Crystals that contain tungsten: density of states near the Fermi level and Fermi velocity

This table holds calculated density of states near the Fermi level and Fermi velocity for 10 crystals that contain tungsten. The method is PBE, and the program is VASP. Before these calculations, the structures had been relaxed with PBEsol. The column with the mean atomic mass needs no calculation. The formula fixes it.

| crystal | structure | DOS within 0.2 eV of the Fermi level (states/eV per atom) | mean atomic mass (u) | mean Fermi velocity (×10⁵ m/s) |
|---|---|---|---|---|
| CoNi2W | F-43m | 1.1 | 90.0 | 2.0 |
| CoW | R-3m | 1.1 | 121.4 | 4.3 |
| NiW | R-3m | 1.1 | 121.3 | 4.3 |
| Al2W | I4/mmm | 0.8 | 79.3 | 3.8 |
| TiRu2W | P4/mmm | 0.7 | 108.5 | 4.5 |
| TaW | Cmmm | 0.7 | 182.4 | 6.6 |
| TaNbW2 | P2/m | 0.7 | 160.4 | 5.8 |
| WMo2 | Fmmm | 0.6 | 125.2 | 7.3 |
| W2C | CdI2 type | 0.5 | 126.6 | 6.9 |
| ZrWC2 | P-6m2 | 0.2 | 74.8 | 5.1 |

Crystals with a higher Fermi velocity mostly have a lower density of states near the Fermi level. ZrWC2 and TaW are one counterexample. The Fermi velocity of TaW (6.6 ×10⁵ m/s) is higher than that of ZrWC2 (5.1 ×10⁵ m/s), but the density of states near the Fermi level of TaW (0.7 states/eV per atom) is higher than that of ZrWC2 (0.2 states/eV per atom). The Fermi velocity ranges from 2.0 ×10⁵ m/s for CoNi2W up to 7.3 ×10⁵ m/s for WMo2.